# Crystals that contain selenium: volume per atom, formation energy and density

Listed below are 12 crystals that contain selenium together with their volume per atom, formation energy and density. All values were calculated with HSE06 using the unnamed plane-wave code.

| crystal | structure | volume per atom (Å³) | formation energy (eV/atom) | density (g/cm³) |
|---|---|---|---|---|
| In2CuBiSe2 | I-4m2 | 29.0 | -0.34 | 6.296 |
| AlInSe2 | Pmmm | 24.0 | -0.55 | 5.191 |
| Sn4Se7S | R3m | 26.7 | -0.38 | 5.495 |
| In2SeS | P4/nmm | 23.8 | -0.44 | 5.952 |
| Mg2ZnCdSe4 | I-42m | 26.1 | -1.11 | 4.307 |
| Pb4Se3S5 | Cm | 27.5 | 0.02 | 6.165 |
| InAgSeS | P3m1 | 21.4 | -0.45 | 6.487 |
| Cu4Se3C4SN4 | R3m | 19.8 | 0.18 | 3.282 |
| Sn5PbSe6 | C2/m | 27.4 | -0.43 | 6.437 |
| MgCd2Se3 | Cc | 28.1 | -0.98 | 4.792 |
| In2SeS | P4/mmm | 23.7 | -0.43 | 5.955 |
| Cd3Hg2SeS4 | I-4m2 | 26.3 | -0.58 | 5.960 |

The formation energy of Cu4Se3C4SN4, 0.18 eV/atom, is the highest value in the table. At the other end, -1.11 eV/atom is obtained for Mg2ZnCdSe4. The density cannot be told from the formation energy here, since no clear relation between the two is found. Among the listed crystals, 3 contain cadmium. Their mean formation energy is -0.89 eV/atom, against -0.31 eV/atom for the others.